This data set lists the effective electron mass, density and lattice parameter b of 8 crystals of space group P2/m, all calculated with PBE+D3(BJ) in GPAW.

| crystal | electron mass (mₑ) | density (g/cm³) | b (Å) |
|---|---|---|---|
| CdPbI4 | 0.51 | 5.926 | 4.3576 |
| InAgI2Br2 | 0.73 | 5.480 | 4.1941 |
| LiInI2Br2 | 0.53 | 4.814 | 4.0864 |
| MgZnBr4 | 0.35 | 4.405 | 3.7764 |
| ZrSn3S8 | 0.55 | 4.354 | 3.6517 |
| GeSnS4 | 0.50 | 4.236 | 3.5366 |
| ZrTiN2Cl2 | 1.32 | 4.138 | 3.4895 |
| CaMgCd2Cl8 | 0.46 | 3.201 | 3.8430 |

In most cases, a crystal whose lattice parameter b is larger also has a density that is higher, although there are exceptions. CaMgCd2Cl8 and ZrSn3S8 go against this tendency. The lattice parameter b of CaMgCd2Cl8 (3.8430 Å) is larger than that of ZrSn3S8 (3.6517 Å), yet its density (3.201 g/cm³) is lower than the density of ZrSn3S8 (4.354 g/cm³). The mean density is 5.407 g/cm³ for the 3 crystals that contain iodine and 4.067 g/cm³ for all the others. Of all crystals in the table, CdPbI4 has the highest density (5.926 g/cm³) and CaMgCd2Cl8 the lowest (3.201 g/cm³).